## Table of minimum optical phonon frequency, shear modulus and bulk modulus for crystals that contain molybdenum

The table lists minimum optical phonon frequency, shear modulus and bulk modulus for 16 crystals that contain molybdenum, calculated with PET-OMat-S in UPET.

| crystal | min. optical phonon at Γ (cm⁻¹) | shear modulus (GPa) | bulk modulus (GPa) |
|---|---|---|---|
| TiMo2 (P2_1/m) | 126.5 | 61.70 | 189 |
| NiMoSiGe (P2_1/m) | 86.9 | 62.46 | 155 |
| Ti3MoSi3Ge (Pm) | 126.1 | 65.26 | 148 |
| TaNbNiMo3 (Cmm2) | 58.9 | 68.07 | 214 |
| InMoO4 (Cmmm) | 100.8 | 76.50 | 176 |
| Ti2TaAl12Mo (P4/mmm) | 72.7 | 82.15 | 115 |
| In2MoO6 (P-31m) | 38.3 | 85.04 | 176 |
| Nb2W3Mo2 (C2/m) | 110.0 | 94.96 | 246 |
| MnMoP2 (P-3m1) | 177.4 | 105.46 | 165 |
| Hf2CrMoN4 (P4mm) | 82.7 | 106.89 | 240 |
| RuMoN2 (P-3m1) | -227.2 | 114.75 | 307 |
| TaNbCo12Mo2 (P-6m2) | 101.4 | 114.83 | 227 |
| Co2ReMoP2 (Pmn2_1) | 118.8 | 121.96 | 252 |
| Co4Ru2WMo (Amm2) | 112.1 | 131.72 | 255 |
| Ta2MoC3 (I4/mmm) | 108.9 | 183.45 | 306 |
| Ti4MoN5 (P-6m2) | 111.3 | 188.27 | 274 |

A higher shear modulus mostly goes with a higher bulk modulus in this set. Against the trend, Ti2TaAl12Mo, although its shear modulus (82.15 GPa) is higher than that of TiMo2 (61.70 GPa), has a bulk modulus of 115 GPa, which is lower than the 189 GPa of TiMo2. A further exception is MnMoP2: its shear modulus is higher than that of TaNbNiMo3 (105.46 GPa against 68.07 GPa), yet its bulk modulus is lower (165 GPa against 214 GPa). Negative entries in the phonon table denote imaginary frequencies. Their presence indicates that the structure is not stable in this form. Whether each of these crystals can be synthesized is not established by these calculations, and some are known only as hypothetical structures.